A computational survey of change in volume per atom and distance to the site's neighbours in magnesium-doped crystals

Using SevenNet 0.13.0 at the SevenNet-l3i5 level, we have calculated the change in volume per atom and distance to the site's neighbours of 13 magnesium-doped crystals. The results are collected in the table below.

| crystal | crystal structure | defect | change in volume (%) | mean distance to neighbours (Å) |
|---|---|---|---|---|
| Zn2Al3GaO8 | R-3m | Mg-doped, cell of 28 atoms | −0.022 | 1.9755 |
| GaAlN2 | P3m1 | Mg-doped, cell of 32 atoms | 1.869 | 2.0503 |
| Al5GaN6 | R3 | Mg-doped, cell of 48 atoms | 1.074 | 2.0522 |
| InN | wurtzite | Mg-doped, cell of 36 atoms | −1.030 | 2.1326 |
| Y2O3 | Ia-3 | Mg-doped, cell of 40 atoms | −1.053 | 2.2500 |
| AgCl | rock salt | Mg-doped, cell of 32 atoms | 0.616 | 2.5382 |
| SrAgAs | P6_3/mmc | Mg-doped, cell of 24 atoms | 0.955 | 2.5837 |
| Cu2ZnSnSe4 | I-42m | Mg-doped, cell of 32 atoms | 1.876 | 2.6050 |
| AlCuTe2 | I-42d | Mg-doped, cell of 32 atoms | 1.093 | 2.7649 |
| AlPd | CsCl type | Mg-doped, cell of 32 atoms | 0.757 | 2.7861 |
| In2Au3Pd6Bi | I4/mmm | Mg-doped, cell of 24 atoms | 0.111 | 2.9794 |
| CaLiP | P-62m | Mg-doped, cell of 27 atoms | 0.865 | 3.0247 |
| LiCd | WC type | Mg-doped, cell of 36 atoms | 0.296 | 3.0589 |

The change in volume per atom is largest for Mg-doped Cu2ZnSnSe4, at 1.876 %, and smallest for Mg-doped Y2O3, at −1.053 %. The data provide no clear evidence of a correlation between the distance to the site's neighbours and the change in volume per atom.